## Crystals that contain tin: maximum atomic spin moment and Fermi velocity

The following table contains maximum atomic spin moment and Fermi velocity for 7 crystals that contain tin. The values were calculated with SIESTA 5.4.2 at the PBE level. The calculations were performed on structures previously relaxed at the PBEsol level.

| crystal | max. spin moment of an atom (μB) | mean Fermi velocity (×10⁵ m/s) |
|---|---|---|
| Mn3Sn (I4/mmm) | 3.0 | 2.73 |
| VGeSnC (P3m1) | 1.3 | 3.04 |
| FeRu2Sn (Heusler) | 3.2 | 3.83 |
| Ni2MoSn (Heusler) | 0.8 | 2.33 |
| Fe3Sn (Fm-3m) | 2.6 | 3.54 |
| MnNiRhSn (F-43m) | 3.8 | 4.14 |
| TiCo2Sn (Heusler) | 1.0 | 2.98 |

The maximum atomic spin moment ranges from 0.8 μB for Ni2MoSn to 3.8 μB for MnNiRhSn. The Fermi velocity is mostly higher where the maximum atomic spin moment is larger. Against this trend, the Fermi velocity of Mn3Sn (2.73 ×10⁵ m/s) is lower than that of VGeSnC (3.04 ×10⁵ m/s), even though the maximum atomic spin moment of Mn3Sn (3.0 μB) is larger than that of VGeSnC (1.3 μB).